**Formation energy and mean nearest-neighbour distance in crystals that contain boron**

Below you find the formation energy and mean nearest-neighbour distance of 15 crystals that contain boron. None of these values were measured. They were calculated with PBEsol in VASP. The average atomic mass is given for reference. It follows from the formula of each crystal.

```
crystal          structure  formation energy (eV/atom)  mean nearest-neighbour distance (Å)  mean atomic mass (u)
MnCdB4H16             Cmm2                     -0.0020                                 1.30                    10
B8PN7                   Pm                     -0.9919                                 1.58                    13
Al3B3AsN5               Cm                     -0.7136                                 1.64                    22
Fe3CoB4               Imm2                     -0.4472                                 1.95                    34
LaB2C2              P4/mbm                     -0.4783                                 1.79                    37
NbMo2B6               R-3m                     -0.5010                                 1.95                    39
MoBC                 P-6m2                      0.3103                                 1.90                    40
GaBAsN                P3m1                     -0.2899                                 1.80                    42
YNiBC               P4/nmm                     -0.5692                                 1.87                    43
Sc6AlB2Sb           P4/mmm                     -0.5236                                 2.48                    44
BaSrLa2Cu2B2O10         P4                     -2.5766                                 1.84                    45
B3Sb2P              Cmc2_1                      0.1396                                 2.05                    51
Zr4BN3               Pm-3m                     -1.6632                                 2.31                    52
GaIn6BN8             P-42m                     -0.1026                                 1.93                    55
RhB              NiAs type                     -0.4337                                 2.12                    57
```

Which crystal has the highest formation energy? The answer is MoBC, with 0.3103 eV/atom. The lowest formation energy is found for BaSrLa2Cu2B2O10, with -2.5766 eV/atom. The mean nearest-neighbour distance and the formation energy do not follow each other in any clear way. Knowing one does not tell you the other in this table. A similar mean nearest-neighbour distance does not mean a similar formation energy. YNiBC has 1.87 Å and BaSrLa2Cu2B2O10 has 1.84 Å. Yet their formation energy values are -0.5692 eV/atom and -2.5766 eV/atom.

A calculation does not prove that a crystal can be made. Some of these crystals exist only on paper.